### Table of mean nearest-neighbour distance, density, transverse speed of sound and shear modulus for crystals that contain chlorine

This table covers 9 crystals that contain chlorine. Its columns give the mean nearest-neighbour distance, density, transverse speed of sound and shear modulus. The numbers come from PET-OMAD-S calculations run in UPET.

| crystal | structure | mean nearest-neighbour distance (Å) | density (g/cm³) | transverse speed of sound (km/s) | shear modulus (GPa) |
|---|---|---|---|---|---|
| Cs2BrCl | R-3m | 3.492 | 3.63 | 1.3 | 6.15 |
| Ba4I7Cl | Pm | 3.376 | 5.23 | 1.2 | 7.51 |
| AgCl | rock salt | 2.723 | 5.89 | 1.2 | 7.98 |
| CsRb2Cl3 | P-3m1 | 3.376 | 3.67 | 1.7 | 10.37 |
| Ca6Sb3Br2Cl | P31m | 2.924 | 3.25 | 1.6 | 8.50 |
| Cs2RbCl3 | P-3m1 | 3.440 | 3.92 | 1.6 | 10.21 |
| Ca5Br8Cl2 | P4/n | 2.889 | 3.80 | 2.1 | 16.06 |
| CsK3Pd2Cl8 | Fmmm | 2.570 | 2.90 | 1.6 | 7.40 |
| BeCl2 | P3_121 | 2.025 | 2.15 | 2.6 | 14.31 |

Now compare the transverse speed of sound with the shear modulus. Crystals with a higher transverse speed of sound mostly have a higher shear modulus as well. This is a tendency, not a strict rule. Be careful with this trend. For CsK3Pd2Cl8, the transverse speed of sound is 1.6 km/s and the shear modulus is 7.40 GPa. For AgCl, the transverse speed of sound is 1.2 km/s and the shear modulus is 7.98 GPa. Here the higher transverse speed of sound comes with a shear modulus that is lower.